## Calculated effective hole mass, effective electron mass, shear modulus and elastic constant C44 of crystals with the half-Heusler structure

Each of the 10 crystals with the half-Heusler structure below appears with its effective hole mass, effective electron mass, shear modulus and elastic constant C44, computed with PBEsol in Quantum ESPRESSO.

```
crystal	hole mass (mₑ)	electron mass (mₑ)	shear modulus (GPa)	C44 (GPa)
LiAgS	0.25	0.101	22.64	23.8
NbRuBi	0.65	0.296	51.18	43.8
ZrCoAs	1.19	2.322	88.97	82.8
HfNiGe	0.52	0.618	89.29	91.4
TaAlPt	0.21	0.140	84.26	101.1
HfIrSb	0.28	0.196	75.49	79.9
YPtSb	0.09	0.048	53.45	54.4
NbTlPt	0.19	0.152	54.57	60.2
NbRhSi	0.39	0.171	81.51	99.9
TaRuAs	0.62	0.252	71.17	83.9
```

Of all entries, TaAlPt has the highest elastic constant C44 (101.1 GPa) and LiAgS the lowest (23.8 GPa). Where the elastic constant C44 is higher, the shear modulus is in most cases higher too. Compared with HfNiGe, TaAlPt has the higher elastic constant C44 (101.1 GPa against 91.4 GPa), but its shear modulus, 84.26 GPa, is lower than the 89.29 GPa of HfNiGe. Likewise, the pair of NbRhSi and ZrCoAs does not follow the pattern, since NbRhSi has the higher elastic constant C44 (99.9 GPa against 82.8 GPa) while its shear modulus (81.51 GPa) is lower than that of ZrCoAs (88.97 GPa).